**Results for crystals that contain nickel: maximum atomic spin moments**

We ran r2SCAN calculations in the unnamed plane-wave code for 19 crystals that contain nickel, and the table shows the resulting maximum atomic spin moments. We started from structures that had been relaxed with PBE. The mean atomic mass is not a calculated result. It follows directly from the formula.

```
crystal,mean atomic mass (u),max. spin moment of an atom (μB)
NiMo (P4/mmm),77.3,0.7
Co2NiRhP2 (P-62m),56.9,0.9
CoNi3O6 (R3),33.1,1.2
Sc2Ni2I3N3 (P-6m2),63.0,1.5
La4NiPdO8 (C2/m),60.6,1.5
Co4NiCu3 (P2),60.6,2.0
Fe2CoNi (Imm2),57.3,2.8
Fe3CoNi2 (Pmmm),57.3,3.0
Fe5Co2Ni3 (P4/mmm),57.3,3.0
MnFe5CoNi (P4/mmm),56.5,3.0
Fe7Co4Ni3 (P4/mmm),57.3,3.1
FeNi6Os (C2/m),74.8,3.3
Mn3Ni3AsP2 (P-6),53.1,3.3
MnCo6Ni5 (P3m1),58.5,3.3
Mn4FeCo4Ni4Cu3 (I4mm),58.5,3.4
Fe4NiPd3Pt4 (P1),115.1,3.4
Mn3Ni3AsP2 (P-62m),53.1,3.4
MnFeCoNi5 (P4/mmm),57.9,3.5
Mn3Ga2InNi6 (P-3m1),64.3,3.7
```

- If you compare mean atomic mass with maximum atomic spin moment row by row, no consistent trend shows up.
- With a mean atomic mass of 56.9 u for Co2NiRhP2 and 57.3 u for Fe7Co4Ni3, the two are almost equal in mean atomic mass. Their maximum atomic spin moment values, 0.9 μB and 3.1 μB, are not.
- The largest maximum atomic spin moment in this set belongs to Mn3Ga2InNi6 (3.7 μB). The smallest belongs to NiMo (0.7 μB).
- Averaged over the 7 crystals that contain manganese, the maximum atomic spin moment is 3.4 μB. For the remaining crystals it is 2.2 μB.